### Computed values of maximum shift of a host atom and maximum gap near the Fermi level for point defects in crystals that contain thallium

The table below lists the maximum shift of a host atom and maximum gap near the Fermi level of 12 point defects in crystals that contain thallium, as calculated with PBE in VASP 6.6.1.

```
crystal     crystal structure                                     defect  max. shift of a host atom (Å)  max. gap near the Fermi level (eV)
TlBiSe2                  R-3m        Bi-on-Tl antisite, cell of 28 atoms                           0.20                               0.249
NaTlO2                   R-3m          Cu interstitial, cell of 29 atoms                           0.73                               0.282
ZnGaTlO4                  R3m        Ga-on-Tl antisite, cell of 28 atoms                           0.21                               0.372
Tl3AsSe3                  R3m        As-on-Se antisite, cell of 28 atoms                           0.12                               0.476
GaTlSeS                     –  S-on-Se antisite, sheet, cell of 36 atoms                           0.02                               0.481
TlBiS2                   R-3m         S-on-Bi antisite, cell of 28 atoms                           0.48                               0.588
Y3ZnTlP4                P-43m                Y vacancy, cell of 35 atoms                           0.25                               0.845
Tl2SnAs2S6                P-3               Tl vacancy, cell of 32 atoms                           0.38                               1.038
TlBiF4                   P2_1  F vacancy (site 2 of 4), cell of 23 atoms                           0.49                               1.825
KTlI2                  P4/mmm          Cu interstitial, cell of 33 atoms                           0.47                               1.927
Tl3ICl2                 P-6m2                I vacancy, cell of 23 atoms                           0.20                               1.953
TlCl                rock salt               Tl vacancy, cell of 31 atoms                           0.10                               2.554
```

Knowing the maximum shift of a host atom of a crystal in the table gives little indication of its maximum gap near the Fermi level. The maximum shift of a host atom is largest for the Cu interstitial in NaTlO2, with 0.73 Å, and smallest for the S-on-Se antisite in GaTlSeS, with 0.02 Å. Those 3 crystals in the table that contain selenium average 0.11 Å in maximum shift of a host atom, while the others average 0.37 Å.